Crystals that contain phosphorus compared by maximum atomic spin moments

We calculated the maximum atomic spin moments for 9 crystals that contain phosphorus with PBE in SIESTA, and the results are listed below. The crystal structures themselves come from an earlier relaxation with PBEsol, a separate method. The mean atomic mass is worked out from the formula, not from the calculations.

```
crystal,structure,max. spin moment of an atom (μB),mean atomic mass (u)
V3Al3P8,R3,2.5,34.4
FeCo4W3P4,Pm,2.1,80.6
ScMnNi2P2,Pmc2_1,3.1,46.5
Na4Cr4As3P,Pmm2,2.5,46.3
TaVBe2P2,P-6m2,1.1,52.0
Mn2PCl,Cm,3.4,44.1
LiCrPBr,P3m1,3.1,42.5
Mn2AsP,Pmn2_1,1.7,53.9
MnNiP,P-62m,2.4,48.2
```

The largest maximum atomic spin moment belongs to Mn2PCl (3.4 μB), and the smallest to TaVBe2P2 (1.1 μB). As a general tendency, the maximum atomic spin moment is smaller where the mean atomic mass is higher. Here is one case that does not fit: the mean atomic mass is 80.6 u for FeCo4W3P4 and 52.0 u for TaVBe2P2, while the maximum atomic spin moment is 2.1 μB for FeCo4W3P4 and 1.1 μB for TaVBe2P2, so FeCo4W3P4 has the larger maximum atomic spin moment of the two.